## Calculated Poisson's ratio, density, longitudinal speed of sound and maximum zone-centre phonon frequency without LO shift for crystals of space group Cmmm

We used VASP 6.6.1 with PBE to calculate the Poisson's ratio, density, longitudinal speed of sound and maximum zone-centre phonon frequency without LO shift of 12 crystals of space group Cmmm, and the table summarizes what came out.

```
crystal,Poisson's ratio,density (g/cm³),longitudinal speed of sound (km/s),"max. phonon at Γ, no LO shift (cm⁻¹)"
NiAg3,0.36,9.89,4.0,208.02
Fe5Ni,0.32,8.04,5.9,298.36
AlMo,0.31,6.66,6.5,351.08
Al4RuMo,0.37,5.72,6.0,355.80
WMoSi4,0.16,7.96,7.6,427.03
SnTeO4,0.32,6.24,6.2,628.89
BiVO4,0.32,6.82,5.8,665.56
TaCrO4,0.29,7.41,6.9,760.98
LuNbO4,0.30,7.01,6.4,767.02
MnSiO4,0.26,4.64,9.7,829.37
SiGeO4,0.23,5.14,9.3,845.64
LiTa2AgO6,0.25,7.84,6.0,859.19
```

As a rule, though not in every case, the crystals with a higher longitudinal speed of sound are those with a lower Poisson's ratio. A counterexample is AlMo, whose longitudinal speed of sound (6.5 km/s) is higher than that of LiTa2AgO6 (6.0 km/s) but whose Poisson's ratio (0.31) is higher than the value for LiTa2AgO6 (0.25). For the 3 crystals that contain silicon, the mean Poisson's ratio comes to 0.22, and for the rest it comes to 0.32.